# Crystals that contain molybdenum: net spin moment per atom, mean nearest-neighbour distance and degree of spin polarisation near the Fermi level

For 9 crystals that contain molybdenum, we worked out the net spin moment per atom, mean nearest-neighbour distance and degree of spin polarisation near the Fermi level. The method was PBEsol, and the program was VASP. The table shows the values. We did not calculate the mean atomic mass. It comes directly from the formula of each crystal.

| crystal | structure | net moment per atom (μB) | mean nearest-neighbour distance (Å) | mean atomic mass (u) | degree of spin polarisation (%) |
|---|---|---|---|---|---|
| CoRu2Mo | P-6m2 | 0.3 | 2.5715 | 89 | 1.04 |
| RuMo | CsCl type | 0.1 | 2.6645 | 99 | 7.55 |
| Mn3MoGe4 | R3 | 0.8 | 2.4211 | 69 | 7.90 |
| FeMo7 | Im-3m | 0.2 | 2.6819 | 91 | 14.48 |
| CoW6Mo | P-6m2 | 0.1 | 2.7052 | 157 | 15.41 |
| Fe3Mo3Sn2 | R-3m | 0.6 | 2.5888 | 87 | 18.91 |
| MnFeMo2 | P4/mmm | 0.5 | 2.5658 | 76 | 19.73 |
| ZnFeCuMo | P4mm | 0.6 | 2.5571 | 70 | 35.35 |
| Li4MoO4 | I4/m | 0.1 | 1.9104 | 21 | 56.28 |

Crystals with a higher mean atomic mass mostly have a larger mean nearest-neighbour distance as well. This is a trend, not a strict rule. CoRu2Mo does not fit the trend when compared with Fe3Mo3Sn2. It has the higher mean atomic mass of the two (89 u and 87 u). However, its mean nearest-neighbour distance is smaller (2.5715 Å and 2.5888 Å). Of all the crystals, CoW6Mo has the largest mean nearest-neighbour distance (2.7052 Å). Li4MoO4 has the smallest mean nearest-neighbour distance (1.9104 Å).